# Results for crystals of two elements: mean nearest-neighbour distance, minimum optical phonon frequency and maximum zone-centre phonon frequency without LO shift

The table below lists the mean nearest-neighbour distance, minimum optical phonon frequency and maximum zone-centre phonon frequency without LO shift of 10 crystals of two elements, as they were calculated with r2SCAN+rVV10 in VASP 6.6.1. Unlike the other columns, the mean atomic mass was not calculated but taken from the chemical formula.

```
crystal            mean nearest-neighbour distance (Å)  mean atomic mass (u)  min. optical phonon at Γ (cm⁻¹)  max. phonon at Γ, no LO shift (cm⁻¹)
VTe2 (P6_3/mmc)                                   2.71                102.05                               18                                 291.6
MoSe2 (P6_3/mmc)                                  2.53                 84.63                               25                                 354.2
BAs (P3m1)                                        1.94                 42.87                               29                                 850.1
SnTe (R3m)                                        3.07                123.16                               45                                  70.3
PdCl2 (C2/m)                                      2.32                 59.11                               52                                 323.2
CO2 (rutile)                                      1.17                 14.67                              116                                2388.8
YPt3 (Cu3Au type)                                 2.89                168.54                              121                                 202.5
TiS2 (CdI2 type)                                  2.42                 37.33                              148                                 380.1
NbS2 (R-3m)                                       2.48                 52.34                              218                                 400.7
CaF2 (fluorite)                                   2.35                 26.02                              280                                 333.9
```

The values of the maximum zone-centre phonon frequency without LO shift spanned the range between SnTe, with 70.3 cm⁻¹, and CO2, with 2388.8 cm⁻¹. In most cases, a crystal with a higher maximum zone-centre phonon frequency without LO shift than another had a lower mean atomic mass. This did not hold for NbS2 and CaF2. The maximum zone-centre phonon frequency without LO shift of NbS2 was higher (400.7 cm⁻¹ against 333.9 cm⁻¹), while its mean atomic mass was higher (52.34 u against 26.02 u).